### Calculated Debye temperature, density and longitudinal speed of sound of crystals that contain tin

The table lists the Debye temperature, density and longitudinal speed of sound of 15 crystals that contain tin. All values were calculated with PET-OMat-S in UPET.

| crystal | elastic Debye temperature (K) | density (g/cm³) | longitudinal speed of sound (km/s) |
|---|---|---|---|
| CuAu3Sn4 (P-3m1) | 176.5 | 10.307 | 3.1 |
| AlFe2Sn (Heusler) | 434.9 | 7.936 | 5.6 |
| SnPb3Te4 (Cmmm) | 160.4 | 7.447 | 2.9 |
| InAuSn (half-Heusler) | 143.9 | 9.325 | 2.8 |
| NiCu5Sn2 (Pmm2) | 291.1 | 9.027 | 4.3 |
| SiSn6Pb5 (P1) | 143.2 | 6.495 | 2.7 |
| InCu2Sn (P-6m2) | 205.2 | 7.796 | 3.6 |
| Ni2CuAg3Sn2 (Pm) | 173.7 | 9.521 | 3.6 |
| SnP (rock salt) | 317.3 | 5.668 | 4.6 |
| Si3Ge3Sn2C2 (Cm) | 399.0 | 4.895 | 5.6 |
| Si12SnC3 (P3m1) | 556.6 | 2.993 | 7.4 |
| Mn2HgSn (Pmmm) | 203.2 | 9.874 | 3.0 |
| VGaSnC (P3m1) | 295.5 | 6.036 | 4.7 |
| CoIr2Sn3 (Cmmm) | 305.4 | 11.428 | 4.5 |
| InAgAu4Sn6 (P3m1) | 119.8 | 9.599 | 2.7 |

No crystal in the table exceeds the Debye temperature of Si12SnC3, which is 556.6 K. None falls below that of InAgAu4Sn6, which is 119.8 K. The table shows a tendency. A higher Debye temperature usually comes with a higher longitudinal speed of sound. Mn2HgSn does not fit this pattern when set beside Ni2CuAg3Sn2. Its Debye temperature is higher, 203.2 K against 173.7 K. Its longitudinal speed of sound is lower, 3.0 km/s against 3.6 km/s.